# Surface energy and mean nearest-neighbour distance of films that contain boron from calculation

Listed below are 16 films that contain boron, each with its surface energy and mean nearest-neighbour distance as calculated with PET-OMAD-S in UPET 0.3.1.

```
crystal,crystal structure,film,surface energy (J/m²),mean nearest-neighbour distance (Å)
LiBC5(010),Amm2,7.6 Å,3.6,1.49
BN(11-20),wurtzite,10.2 Å,2.5,1.51
LiB2C4(010),Amm2,3.9 Å,3.8,1.52
TaBO4(110),I4_1/amd,4.4 Å,1.7,1.58
B6AsP2N3(10-10),P31m,4.3 Å,0.6,1.60
LiBC(11-20),P6_3/mmc,6.9 Å,3.0,1.73
ZrB12(001),Fm-3m,11.1 Å,3.5,1.74
RuB2(100),Pmmn,7.1 Å,2.8,1.87
OsB2(100),Pmmn,8.6 Å,2.7,1.89
BP(110),zinc blende,7.9 Å,2.2,1.92
AlB2AsP2(11-20),P3m1,3.5 Å,0.9,1.96
ScB2(11-20),P6/mmm,7.8 Å,3.1,1.96
TiB(001),Pnma,9.1 Å,3.1,2.02
V3B2(100),P4/mbm,8.6 Å,4.0,2.02
B2SbAs(11-20),R3m,3.5 Å,1.0,2.03
BSb(110),zinc blende,9.2 Å,1.3,2.22
```

With 2.22 Å, BSb(110) has the largest mean nearest-neighbour distance in the table, and LiBC5(010) has the smallest, at 1.49 Å. No clear connection between the surface energy and the mean nearest-neighbour distance appears in these data.